## Calculation of formation energy, band gap and mean nearest-neighbour distance for crystals that contain sodium

The table lists the formation energy, band gap and mean nearest-neighbour distance of 10 crystals that contain sodium, as calculated at the rev-vdW-DF2 level with VASP. Unlike the other quantities, the mean atomic mass follows from the composition alone and was not obtained from the calculations.

| crystal | formation energy (eV/atom) | mean atomic mass (u) | band gap (eV) | mean nearest-neighbour distance (Å) |
|---|---|---|---|---|
| NaPO3 (R3m) | -2.0418 | 20.39 | 2.730 | 1.659 |
| NaScH2F2 (R3m) | -1.9750 | 17.99 | 3.229 | 2.105 |
| Na2ReI6 (R-3) | -0.7974 | 110.40 | 0.535 | 2.839 |
| NaBS2 (Pmc2_1) | -0.7149 | 24.48 | 0.374 | 2.042 |
| KNaAlGaTe4 (I222) | -0.6852 | 83.65 | 0.757 | 2.867 |
| KNaGa2Te4 (I422) | -0.6308 | 88.99 | 0.297 | 2.874 |
| NaAgSe (P4/nmm) | -0.5159 | 69.94 | 0.215 | 2.819 |
| NaMg2As2 (R-3m) | -0.3760 | 44.29 | 0.000 | 2.703 |
| NaGaTe2 (R3m) | -0.2924 | 86.98 | 0.353 | 2.980 |
| NaC12 (P6/mmm) | -0.0307 | 12.86 | 0.000 | 1.527 |

Where the mean nearest-neighbour distance is larger, the mean atomic mass is mostly higher too. Not every pair fits. For NaGaTe2 the mean nearest-neighbour distance is 2.980 Å and the mean atomic mass is 86.98 u. For Na2ReI6 they are 2.839 Å and 110.40 u. The mean atomic mass of NaGaTe2 is lower, although its mean nearest-neighbour distance is larger. The largest mean nearest-neighbour distance in the table is found for NaGaTe2 (2.980 Å), and the smallest for NaC12 (1.527 Å). For Na2ReI6 and NaAgSe, the mean nearest-neighbour distance is nearly identical (2.839 Å and 2.819 Å), but the mean atomic mass differs markedly (110.40 u and 69.94 u).

The possibility of making all of these crystals is not shown by these calculations, and some of the crystals exist only on paper.